Computed values of band gaps for crystals of space group Fm-3m

For 11 crystals of space group Fm-3m, the band gaps were calculated with PBE0@PBE, using GPAW 26.7.0. The results are given in the table below. The crystal structures had been relaxed with PBEsol before these calculations. The mean atomic mass is given by the formula of each crystal and does not come from the calculations. These calculations say nothing about whether each crystal can be made. Some of them exist only on paper.

```json
[
  {"crystal": "Cs2ReCl6", "mean atomic mass (u)": 74, "band gap (eV)": 3.5},
  {"crystal": "WTeO6", "mean atomic mass (u)": 51, "band gap (eV)": 4.2},
  {"crystal": "K2SnBr6", "mean atomic mass (u)": 75, "band gap (eV)": 2.9},
  {"crystal": "Cs2TaNbO6", "mean atomic mass (u)": 64, "band gap (eV)": 3.9},
  {"crystal": "Sr2CaWO6", "mean atomic mass (u)": 50, "band gap (eV)": 5.3},
  {"crystal": "Cs2AgSbF6", "mean atomic mass (u)": 61, "band gap (eV)": 4.5},
  {"crystal": "Cs2AgBiBr6", "mean atomic mass (u)": 106, "band gap (eV)": 2.8},
  {"crystal": "Cs2LiBiBr6", "mean atomic mass (u)": 96, "band gap (eV)": 4.4},
  {"crystal": "Ca2ZrSnO6", "mean atomic mass (u)": 39, "band gap (eV)": 6.2},
  {"crystal": "Na2PtCl6", "mean atomic mass (u)": 50, "band gap (eV)": 3.7},
  {"crystal": "Ca2OsH6", "mean atomic mass (u)": 31, "band gap (eV)": 4.8}
]
```

As a general tendency, the band gap is smaller where the mean atomic mass is higher. An exception is found in Cs2LiBiBr6 and Na2PtCl6: although the mean atomic mass of Cs2LiBiBr6 is higher (96 u against 50 u), its band gap is larger than that of Na2PtCl6 (4.4 eV against 3.7 eV). Of all crystals listed, Ca2ZrSnO6 has the largest band gap (6.2 eV), while Cs2AgBiBr6 has the smallest (2.8 eV). Separating the 3 crystals that contain calcium from the rest gives a mean band gap of 5.4 eV for the former and 3.7 eV for the latter.